Below you will find 8 crystals with the fluorite structure, together with their lattice parameter a, density of states near the Fermi level and Fermi velocity. These numbers were calculated using VASP 6.6.1 and AM05. The mean atomic mass is fixed by the formula alone, so it does not depend on the calculations.

```
crystal   a (Å)  DOS within 0.2 eV of the Fermi level (states/eV per atom)  mean Fermi velocity (×10⁵ m/s)  mean atomic mass (u)
CoMo2    5.6551                                                      1.292                             3.4                 83.61
LuN2     5.3069                                                      1.213                             3.6                 67.66
LuBr2    6.8122                                                      0.869                             3.6                111.59
VO2      4.6967                                                      0.651                             1.5                 27.65
PtSn2    6.4456                                                      0.338                             8.9                144.17
CoSi2    5.3029                                                      0.336                             7.6                 38.37
NiSi2    5.3770                                                      0.297                             6.6                 38.29
LuH2     4.9677                                                      0.191                             7.2                 59.00
```

The largest lattice parameter a in this table is that of LuBr2, 6.8122 Å, while the smallest is that of VO2, 4.6967 Å. Broadly speaking, where the mean atomic mass is higher, the lattice parameter a is larger as well. Compared with NiSi2, LuH2 has the higher mean atomic mass (59.00 u against 38.29 u), yet its lattice parameter a of 4.9677 Å is smaller than the 5.3770 Å of NiSi2.